Table of density, volume per atom and formation energy for crystals that contain niobium

Below are 10 crystals that contain niobium, each with its density, volume per atom and formation energy as calculated with PET-OMat-S in UPET 0.3.1.

```
crystal,density (g/cm³),volume per atom (Å³),formation energy (eV/atom)
Nb2AgRu3 (R-3m),10.237,16.14,0.23
ZrNb (P2_1/m),7.444,20.54,0.07
NbMnFe4 (P-6m2),8.286,12.40,-0.02
Sc2Nb2AgAu (P-1),8.197,19.60,-0.13
NbWB4 (P-6m2),9.238,9.59,-0.45
Ta2Nb2SbAs4P3 (Cm),8.054,18.25,-0.46
NbAl3Pt2 (Pmc2_1),9.931,15.72,-0.66
Rb3NbSe4 (I-42m),2.941,46.94,-1.05
Hf2TaNbCN3 (P4mm),12.386,11.48,-1.24
TiTa2NbN4 (Pmm2),10.821,10.72,-1.30
```

The density ranges from 2.941 g/cm³ for Rb3NbSe4 up to 12.386 g/cm³ for Hf2TaNbCN3. Crystals with a larger volume per atom mostly have a lower density. Compare Nb2AgRu3 and NbMnFe4. The volume per atom of Nb2AgRu3 is larger, 16.14 Å³ against 12.40 Å³, but its density is higher: 10.237 g/cm³ against 8.286 g/cm³. Why is Nb2AgRu3 denser than NbMnFe4 when its atoms take up more room? Density is mean atomic mass divided by volume per atom. The mean atomic mass of Nb2AgRu3 is 99 u, against 62 u for NbMnFe4, and that difference outweighs the larger volume. Mean density: 10.420 g/cm³ for the 3 crystals that contain tantalum, 8.039 g/cm³ for all others.